### Volume per atom, density and maximum atomic spin moment of crystals of space group P3m1

The table lists the volume per atom, density and maximum atomic spin moment of 9 crystals of space group P3m1, calculated with PBEsol in VASP.

```
crystal       volume per atom (Å³)  density (g/cm³)  max. spin moment of an atom (μB)
Ni2CuPt                      12.15             12.9                               0.7
CoNiMo2                      13.03              9.9                               0.7
MnPdBiSb                     20.96              9.7                               3.4
Co6Pd2SiGe3                  11.97              9.4                               0.4
Co3Pt2Si3Ge2                 14.85              8.9                               1.1
LaNdO3                       15.30              7.2                               2.8
CrCdTeS                      21.08              6.4                               3.2
MgMn4Cd3O8                   13.99              5.3                               4.3
Mn2TeSe                      27.46              4.8                               4.3
```

A larger volume per atom is, as a rule, accompanied by a larger maximum atomic spin moment. The tendency does not hold for CrCdTeS and MgMn4Cd3O8. Although the volume per atom of CrCdTeS, 21.08 Å³, is larger than that of MgMn4Cd3O8, 13.99 Å³, its maximum atomic spin moment of 3.2 μB is smaller than the 4.3 μB of MgMn4Cd3O8. Averaged over the 3 crystals that contain manganese, the maximum atomic spin moment is 4.0 μB. For the rest it is 1.5 μB.